Listed below are 8 crystals of three elements with their minimum direct gaps, as obtained from PBE calculations in Quantum ESPRESSO 7.5. The mean atomic mass is not a calculated result but follows directly from the chemical formula.

```
crystal   structure  mean atomic mass (u)  minimum direct gap (eV)
Zn3CdO4       P-4m2                 46.57                     0.25
Cd2SeS        P-4m2                 83.96                     0.66
SrTiO3     P6_3/mmc                 36.70                     1.83
Sr2ZnS3        Pnma                 56.13                     2.44
NaLi7O4        R-3m                 11.30                     2.52
Al5GaN6         R32                 24.06                     2.77
AlB7N8           Cm                 13.42                     3.86
Ba3CaBr8      Pm-3m                 90.94                     3.87
```

From these values, no systematic dependence of the minimum direct gap on the mean atomic mass can be identified. Averaged over the 3 crystals that contain oxygen, the minimum direct gap is 1.53 eV. For the other crystals the average is 2.72 eV. At the upper end of the range of minimum direct gap lies Ba3CaBr8 with 3.87 eV. At the lower end lies Zn3CdO4 with 0.25 eV.